I calculated the Debye temperature, Young's modulus, Poisson's ratio and lattice parameter b of 8 crystals of space group Imma that contain tin with PET-OMat-S, using UPET, and collect the results in the table below.

```
crystal   elastic Debye temperature (K)  Young's modulus (GPa)  Poisson's ratio   b (Å)
ZnSnH6                              351                   43.6           0.1918  7.3048
WSnS4                               246                   56.2           0.2103  7.9078
PtSnSe4                             212                   59.0           0.2179  7.8111
TiSnS4                              310                   63.0           0.2389  7.3895
TiSnSe4                             211                   46.3           0.2610  7.7876
Mg2SnO4                             557                  173.0           0.2780  6.2907
Fe2RuSn3                            309                  131.8           0.2787  9.2164
FeRu2Sn3                            332                  161.6           0.2841  9.8233
```

Crystals with a higher Young's modulus tend to have a higher Poisson's ratio as well, although the trend is not strict. An exception is PtSnSe4: its Young's modulus of 59.0 GPa is higher than that of TiSnSe4 (46.3 GPa), but its Poisson's ratio is lower, 0.2179 compared with 0.2610. In this set, the Poisson's ratio is highest for FeRu2Sn3 and lowest for ZnSnH6, at 0.2841 and 0.1918 respectively.